### Point defects in crystals that contain zinc: computed maximum gap near the Fermi level and distance to the site's neighbours

For 13 point defects in crystals that contain zinc, the maximum gap near the Fermi level and distance to the site's neighbours were calculated with PBEsol using VASP 6.6.1. The values are given below.

| crystal | crystal structure | defect | max. gap near the Fermi level (eV) | mean distance to neighbours (Å) |
|---|---|---|---|---|
| ZnTe | P6_422 | 16.7% As | 0.29 | 2.46 |
| Zn3HgTe4 | Amm2 | 6.25% Sb | 0.36 | 2.63 |
| Zn2TeS | R3m | Br-doped, cell of 28 atoms | 0.59 | 2.69 |
| Li4Zn4As3P | P-43m | Cu-doped, cell of 24 atoms | 0.79 | 2.47 |
| ZnSiAs2 | I-42d | In-doped, cell of 32 atoms | 0.90 | 2.59 |
| MgZnTe2 | P3m1 | 11.1% In, −0.8% biaxial strain in the (0001) plane | 0.97 | 2.90 |
| MgZn3O4 | P3m1 | 16.7% Li | 1.12 | 1.98 |
| Zn4SeS3 | Pm | 12.5% In | 1.12 | 2.60 |
| ZnSe | wurtzite | Al-doped, cell of 36 atoms | 1.25 | 2.43 |
| Mg3ZnO4 | Cm | 16.7% Al, −1.5% biaxial strain in the (11-20) plane | 1.50 | 1.83 |
| Mg5ZnO6 | C2/m | 10% Cu | 1.83 | 2.13 |
| ZnS | P6_3mc | Se-doped, cell of 48 atoms | 2.02 | 2.41 |
| MgZnSiO4 | Imma | Li-doped, cell of 28 atoms | 3.62 | 2.09 |

The smallest distance to the site's neighbours is obtained for Mg3ZnO4 with 16.7% Al (1.83 Å) and the largest distance to the site's neighbours for MgZnTe2 with 11.1% In (2.90 Å). Where a crystal has a larger distance to the site's neighbours than another, its maximum gap near the Fermi level is in most cases smaller. A counterexample is given by MgZnTe2 with 11.1% In and ZnTe with 16.7% As. Although MgZnTe2 with 11.1% In has the larger distance to the site's neighbours (2.90 Å against 2.46 Å), a larger maximum gap near the Fermi level is obtained for it (0.97 eV against 0.29 eV). This is also observed for Se-doped ZnS and MgZn3O4 with 16.7% Li. Here, Se-doped ZnS is found to have the larger distance to the site's neighbours of the two (2.41 Å, against 1.98 Å for MgZn3O4 with 16.7% Li), but a maximum gap near the Fermi level of 2.02 eV, which is larger than the 1.12 eV of MgZn3O4 with 16.7% Li.